**Table: mean nearest-neighbour distance and density for crystals of space group P4/mmm that contain copper**

r2SCAN calculations in the unnamed code gave the mean nearest-neighbour distance and density listed here for 11 crystals of space group P4/mmm that contain copper. The mean atomic mass comes straight from the formula. It is not an output of the calculations.

```
crystal    mean atomic mass (u)  mean nearest-neighbour distance (Å)  density (g/cm³)
YScCu2                    65.24                               2.9050              5.7
Sc2AlCu                   45.11                               2.8792              4.1
Cs2CuPBr6                 83.98                               2.8127              4.6
CuPbSe2                  107.17                               2.7902              7.7
In2Cu                     97.73                               2.7393              7.7
Lu2Ga8Cu                  88.30                               2.7203              8.3
Ti2CuMo                   63.81                               2.6884              7.0
Zn2CuAg                   75.54                               2.5798              9.0
TaAlCu2                   83.76                               2.5749             10.1
Al2CuRh3                  71.04                               2.5438              9.1
Al4CuRh5                  68.60                               2.5421              8.7
```

The density and the mean nearest-neighbour distance tend to move in opposite directions in this table. A crystal with a higher density will most often have a smaller mean nearest-neighbour distance. A few may break the pattern. Not every pair follows the trend. For TaAlCu2 the density is 10.1 g/cm³ and the mean nearest-neighbour distance is 2.5749 Å. For Al4CuRh5 they are 8.7 g/cm³ and 2.5421 Å. So TaAlCu2 has the higher density, but its mean nearest-neighbour distance is larger. For TaAlCu2 the density is 10.1 g/cm³. No crystal in the table goes above that. For Sc2AlCu it is 4.1 g/cm³, and none goes below.